### Calculated density of states near the Fermi level and volume per atom for crystals that contain antimony

The table below lists density of states near the Fermi level and volume per atom for 11 crystals that contain antimony. All values are calculated, using PBE+D3 in CP2K 2026.2.

| crystal | DOS within 0.2 eV of the Fermi level (states/eV per atom) | volume per atom (Å³) |
|---|---|---|
| Cu3SbP (P-6m2) | 0.7 | 18.88 |
| SbTe3 (R3m) | 0.6 | 31.79 |
| NaSb (NiAs type) | 0.5 | 28.37 |
| GeSn2Sb (Cm) | 0.5 | 26.41 |
| In2AuSb3 (Imm2) | 0.4 | 33.36 |
| In2SbN (R3m) | 0.4 | 24.55 |
| CdHgSbF (P-6m2) | 0.2 | 27.39 |
| Lu2BiSb (R-3m) | 0.2 | 28.80 |
| LiAg2Sb (Heusler) | 0.1 | 18.74 |
| GaInSbAs (R3m) | 0.1 | 29.66 |
| AlGaSbP (R3m) | 0.0 | 25.13 |

Density of states near the Fermi level and volume per atom don't seem related here. Neither one tells you much about the other. Of all these crystals, In2AuSb3 has the largest volume per atom and LiAg2Sb the smallest. The values are 33.36 Å³ and 18.74 Å³.